## Crystals of space group P4/mcc, calculated density and lattice parameter a

For 8 crystals of space group P4/mcc we have calculated the density and lattice parameter a with PBEsol, and the runs were done in Quantum ESPRESSO 7.5. The results are tabulated below. The mean atomic mass is not a calculated result. It follows directly from the formula.

```json
[
  {"crystal": "Sr2ZrTiO6", "density (g/cm³)": 5.3, "a (Å)": 5.599, "mean atomic mass (u)": 41.0},
  {"crystal": "Ti4NiP", "density (g/cm³)": 5.4, "a (Å)": 5.928, "mean atomic mass (u)": 46.9},
  {"crystal": "Sr2RuSnO6", "density (g/cm³)": 6.5, "a (Å)": 5.601, "mean atomic mass (u)": 49.1},
  {"crystal": "Sr2TaGaO6", "density (g/cm³)": 7.1, "a (Å)": 5.542, "mean atomic mass (u)": 52.2},
  {"crystal": "Nb4NiSi", "density (g/cm³)": 8.1, "a (Å)": 6.165, "mean atomic mass (u)": 76.4},
  {"crystal": "Nb4NiSn", "density (g/cm³)": 8.8, "a (Å)": 6.280, "mean atomic mass (u)": 91.5},
  {"crystal": "Zr4AuP", "density (g/cm³)": 8.6, "a (Å)": 6.553, "mean atomic mass (u)": 98.8},
  {"crystal": "NbTe4", "density (g/cm³)": 7.0, "a (Å)": 6.490, "mean atomic mass (u)": 120.7}
]
```

The density is highest for Nb4NiSn (8.8 g/cm³) and lowest for Sr2ZrTiO6 (5.3 g/cm³). Where the mean atomic mass is higher, the density is mostly higher as well, though not in every case.

Compare NbTe4 and Nb4NiSi. Although NbTe4 has the higher mean atomic mass (120.7 u, with 76.4 u for Nb4NiSi), its density is lower, at 7.0 g/cm³ against 8.1 g/cm³. Although the atoms of NbTe4 are heavier than those of Nb4NiSi, NbTe4 comes out less dense. The reason is volume per atom: 28.672 Å³ against 15.597 Å³.